Using MACE with MACE-MPA-0, we calculated the mean nearest-neighbour distances of 18 crystals that contain gallium, and the results are collected in the table. Values of mean atomic mass follow from the formula alone.

| crystal | structure | mean nearest-neighbour distance (Å) | mean atomic mass (u) |
|---|---|---|---|
| Al2GaInO6 | Cm | 1.87 | 33 |
| Al4Ga3InN8 | Cm | 1.93 | 34 |
| Al2Ga2P3N | Cm | 2.13 | 38 |
| GaInBN3 | P3m1 | 1.79 | 40 |
| GaInO3 | P6_3/mmc | 2.02 | 47 |
| ZrTi3Al3Ga | Pm | 2.81 | 48 |
| CeGaO3 | cubic perovskite | 2.11 | 52 |
| GaB2As3 | Imm2 | 2.15 | 53 |
| Zn2GaAgS4 | Aem2 | 2.35 | 55 |
| Al2GaInAs3N | Amm2 | 2.27 | 60 |
| Ga2SeS | Pmn2_1 | 2.38 | 63 |
| Al3GaSb2As2 | Fmm2 | 2.54 | 68 |
| Ga7BAs8 | Pm | 2.38 | 69 |
| AlGaIn2As4 | P3m1 | 2.53 | 78 |
| Al3Ga2Sb5 | I-4m2 | 2.68 | 83 |
| Mg2GaIn2Hg | Pm | 2.97 | 91 |
| NaGa2AgTe4 | I-4 | 2.74 | 98 |
| GaTlTeSe | Amm2 | 2.74 | 120 |

In general, a larger mean nearest-neighbour distance goes with a higher mean atomic mass in this table. Consider ZrTi3Al3Ga and Ga7BAs8. Although the mean nearest-neighbour distance of ZrTi3Al3Ga is larger (2.81 Å against 2.38 Å), its mean atomic mass is lower: 48 u against 69 u. Values of mean nearest-neighbour distance range from 1.79 Å for GaInBN3 up to 2.97 Å for Mg2GaIn2Hg.

These calculations leave open whether each crystal can be made. Some are known only on paper.